Calculated maximum zone-centre phonon frequency without LO shift, minimum optical phonon frequency and product of resistivity and mean free path of crystals that contain tantalum

For 7 crystals that contain tantalum, we calculated the maximum zone-centre phonon frequency without LO shift, minimum optical phonon frequency and product of resistivity and mean free path with r2SCAN, using VASP. The results are collected in the table below.

```
crystal          max. phonon at Γ, no LO shift (cm⁻¹)  min. optical phonon at Γ (cm⁻¹)  resistivity × mean free path (×10⁻¹⁶ Ω m²)
TaNbC2 (P-6m2)                                 734.28                              153                                         9.0
TaNbC2 (P4/mmm)                                594.47                              178                                         7.3
TaGe (P6_3/mmc)                                296.01                               44                                        11.5
TaB2 (P6/mmm)                                  811.58                              407                                         5.7
TiTaC (P3m1)                                   625.81                              157                                         8.4
TaAl (P4/mmm)                                  311.36                              226                                        12.9
TaPt2 (I4/mmm)                                 178.99                              108                                        14.4
```

A higher maximum zone-centre phonon frequency without LO shift is mostly accompanied by a smaller product of resistivity and mean free path in this set, though not in every case. Compared with TaNbC2 (P4/mmm), TaNbC2 (P-6m2) has a higher maximum zone-centre phonon frequency without LO shift (734.28 cm⁻¹ versus 594.47 cm⁻¹) but a product of resistivity and mean free path that is larger (9.0 ×10⁻¹⁶ Ω m² versus 7.3 ×10⁻¹⁶ Ω m²), contrary to the general tendency. A mean product of resistivity and mean free path of 8.2 ×10⁻¹⁶ Ω m² is found for the 3 crystals that contain carbon, compared with 11.1 ×10⁻¹⁶ Ω m² for the rest. The largest product of resistivity and mean free path in the table belongs to TaPt2 (14.4 ×10⁻¹⁶ Ω m²), and the smallest to TaB2 (5.7 ×10⁻¹⁶ Ω m²).